Listed below are the density, volume per atom and lattice parameter c of 9 crystals of space group Pmn2_1 that contain germanium, as calculated using CHGNet 0.3.0 and the the chgnet package code.

```json
[
  {"crystal": "PtIrSiGe", "density (g/cm³)": 12.90, "volume per atom (Å³)": 15.711, "c (Å)": 6.05},
  {"crystal": "NiPtSiGe", "density (g/cm³)": 10.08, "volume per atom (Å³)": 14.592, "c (Å)": 5.93},
  {"crystal": "CoNiGe2", "density (g/cm³)": 8.12, "volume per atom (Å³)": 13.443, "c (Å)": 5.76},
  {"crystal": "HfGeO4", "density (g/cm³)": 7.78, "volume per atom (Å³)": 11.203, "c (Å)": 4.67},
  {"crystal": "NiPdSiGe", "density (g/cm³)": 7.67, "volume per atom (Å³)": 14.393, "c (Å)": 6.01},
  {"crystal": "CoNiSiGe", "density (g/cm³)": 7.14, "volume per atom (Å³)": 12.693, "c (Å)": 5.71},
  {"crystal": "GeSn2C", "density (g/cm³)": 6.10, "volume per atom (Å³)": 21.903, "c (Å)": 5.67},
  {"crystal": "ZrGeO4", "density (g/cm³)": 5.48, "volume per atom (Å³)": 11.499, "c (Å)": 4.71},
  {"crystal": "TiGeO4", "density (g/cm³)": 4.99, "volume per atom (Å³)": 10.223, "c (Å)": 4.56}
]
```

There is a tendency for the density to increase along with the lattice parameter c: crystals with a larger lattice parameter c mostly have a higher density. One departure from the trend involves NiPdSiGe and CoNiGe2: NiPdSiGe has the larger lattice parameter c of the two (6.01 Å versus 5.76 Å) but the lower density (7.67 g/cm³ versus 8.12 g/cm³). The trend is also broken by CoNiSiGe relative to HfGeO4: despite a larger lattice parameter c (5.71 Å versus 4.67 Å), CoNiSiGe shows a density of 7.14 g/cm³, which is lower than the 7.78 g/cm³ of HfGeO4.